## Crystals of three elements: minimum direct gap, volume per atom and density

This table holds minimum direct gap, volume per atom and density of 8 crystals of three elements. Each value is an r2SCAN+rVV10 result from VASP 6.6.1.

| crystal | structure | minimum direct gap (eV) | volume per atom (Å³) | density (g/cm³) |
|---|---|---|---|---|
| IrTe6Cl3 | R-3c | 1.6 | 29.195 | 6.05 |
| In5Sb2P3 | Cm | 0.3 | 28.875 | 5.24 |
| Sn2SeS3 | Pm | 1.5 | 23.881 | 4.78 |
| PdGeS3 | C2/m | 1.7 | 21.349 | 4.28 |
| LaLuO3 | P3m1 | 4.9 | 14.273 | 8.42 |
| SnPbO3 | P4mm | 3.1 | 13.647 | 9.10 |
| KZnF3 | cubic perovskite | 6.6 | 13.116 | 4.09 |
| Ce2ZrO6 | P-3m1 | 2.1 | 12.492 | 6.90 |

Mostly, the volume per atom is smaller in crystals whose minimum direct gap is larger. LaLuO3 and Ce2ZrO6 go against this. LaLuO3 has the larger minimum direct gap (4.9 eV against 2.1 eV), yet its volume per atom is larger: 14.273 Å³ against 12.492 Å³. 6.6 eV for KZnF3 is the largest minimum direct gap listed. The smallest is 0.3 eV, for In5Sb2P3.